Calculated Poisson's ratio and volume per atom of crystals of four elements

The table lists the Poisson's ratio and volume per atom of 10 crystals of four elements, calculated with Stillinger-Weber in LAMMPS 22 Jul 2025.

```
crystal      structure  Poisson's ratio  volume per atom (Å³)
Zn2CdTeS2         P3m1           0.3015                24.124
Zn2HgSeS2         P3m1           0.3482                22.649
ZnCd3HgSe5          Cc           0.2834                26.730
Cd4Hg2Se5S        P3m1           0.2819                27.341
ZnCdHgSe3         P3m1           0.3063                26.032
Zn3CdTe3S         Pmm2           0.3275                27.317
Hg4Te2SeS        P-42m           0.3482                29.966
Zn3Cd2Te2S3        R3m           0.3182                24.982
Hg6TeSe3S2          Pm           0.3435                27.911
CdHg3Te2S2        Cmm2           0.3362                29.077
```

No clear relation between the Poisson's ratio and the volume per atom appeared in this table. Averaged over the 6 crystals that contain zinc, the volume per atom was 25.306 Å³, against 28.574 Å³ for the rest.

Not all of these crystals are necessarily obtainable in practice, and some are purely hypothetical. Calculations of this kind did not settle that question.